### Worked example: band gaps of crystals of space group Pnma

We start from a table of 6 crystals of space group Pnma. The columns give the band gaps, which were obtained from HSE06 calculations run in VASP. The atomic positions and cell shapes were taken from a relaxation with r2SCAN+rVV10. Unlike the other columns, the mean atomic mass was not calculated with the method above but worked out from the formula.

| crystal | band gap (eV) | mean atomic mass (u) |
|---|---|---|
| SnTe | 0.52 | 123.16 |
| GeSe | 1.43 | 75.80 |
| SnS | 1.19 | 75.38 |
| GeS | 1.73 | 52.34 |
| MoS3 | 1.48 | 48.03 |
| MoO3 | 3.21 | 35.99 |

Of all the crystals listed, MoO3 has the largest band gap, 3.21 eV, while SnTe has the smallest, 0.52 eV. In most rows, the band gap is smaller when the mean atomic mass is higher. This is a tendency rather than a strict rule. A departure from this is found for GeSe and SnS. Although the mean atomic mass of GeSe is higher (75.80 u versus 75.38 u), its band gap is larger (1.43 eV versus 1.19 eV).